For 8 point defects in crystals that contain cadmium, maximum shift of a host atom, defect formation energy and outward shift of the neighbours were calculated with PET-MAD-S 1.6 in UPET and are tabulated below.

```
crystal      crystal structure                                               defect  max. shift of a host atom (Å)  defect formation energy (eV)  mean outward shift of neighbours (Å)
Cd2SeS                    R-3m                          S vacancy, cell of 27 atoms                           0.28                          2.25                                 0.260
Cd2TeSe                   P3m1                  Se-on-Te antisite, cell of 36 atoms                           0.16                         -0.41                                -0.128
Li3Cd                    Fm-3m   Cd-on-Li antisite (next to 8 Li), cell of 32 atoms                           0.02                          0.45                                -0.023
Cd4PbS5                   C2/m  S vacancy (next to 4 Cd and 2 Pb), cell of 29 atoms                           0.22                          2.55                                 0.100
CdPb3Te2Se2               R-3m   Se-on-Pb antisite (next to 6 Se), cell of 32 atoms                           0.36                          2.34                                 0.009
Cd2NF                     R-3m                         Cd vacancy, cell of 27 atoms                           0.37                          1.45                                 0.282
Na2CdSn               P6_3/mmc                  Cd-on-Na antisite, cell of 32 atoms                           0.27                          0.75                                -0.065
Zn2CdSeS2                I-4m2                         Cd vacancy, cell of 29 atoms                           0.16                          3.93                                -0.149
```

The Cd vacancy in Cd2NF has the largest outward shift of the neighbours (0.282 Å), the Cd vacancy in Zn2CdSeS2 the smallest (-0.149 Å). Maximum shift of a host atom and outward shift of the neighbours tend to increase together across the table. Compared with the Cd-on-Li antisite in Li3Cd, the Se-on-Te antisite in Cd2TeSe has a larger maximum shift of a host atom, 0.16 Å against 0.02 Å, but a smaller outward shift of the neighbours, -0.128 Å against -0.023 Å.